### Effective electron mass and formation energy of crystals that contain zirconium

Calculations with PBE in ABINIT 10.8.3 give the effective electron mass and formation energy shown here. The set holds 10 crystals that contain zirconium. One column is different. The mean atomic mass comes from the formula, not from the calculations.

| crystal | structure | electron mass (mₑ) | formation energy (eV/atom) | mean atomic mass (u) |
|---|---|---|---|---|
| ZrSi2GeSn2N8 | Pm | 0.304 | −0.401 | 40.68 |
| Zr2Si2GeSnN8 | Pm | 0.540 | −0.673 | 38.72 |
| Zr2Si3GeN8 | Pm | 0.603 | −0.826 | 32.24 |
| Zr3Si2GeN8 | Pm | 0.644 | −0.948 | 36.75 |
| Ba2Zr2N3F3 | P-4m2 | 0.537 | −2.279 | 55.61 |
| Ba2ZrPbO6 | P4/mmm | 0.284 | −2.447 | 66.91 |
| Li2ZrO3 | C2/c | 0.771 | −2.713 | 25.52 |
| Zr3GeO8 | C2/m | 0.620 | −2.864 | 39.52 |
| Sr2ZrTiO6 | P4/mmm | 0.631 | −3.159 | 41.03 |
| Sr2ZrHfO6 | P4mm | 0.592 | −3.260 | 54.09 |

As a rule, a larger effective electron mass goes with a lower mean atomic mass. Some crystals may not follow it. One exception is Sr2ZrTiO6 compared with Zr2Si2GeSnN8. The effective electron mass of Sr2ZrTiO6 is larger (0.631 mₑ against 0.540 mₑ). Its mean atomic mass, 41.03 u, is still higher than the 38.72 u of Zr2Si2GeSnN8. Compare the two ends. Li2ZrO3 shows the largest effective electron mass, 0.771 mₑ. Ba2ZrPbO6 shows the smallest effective electron mass, 0.284 mₑ.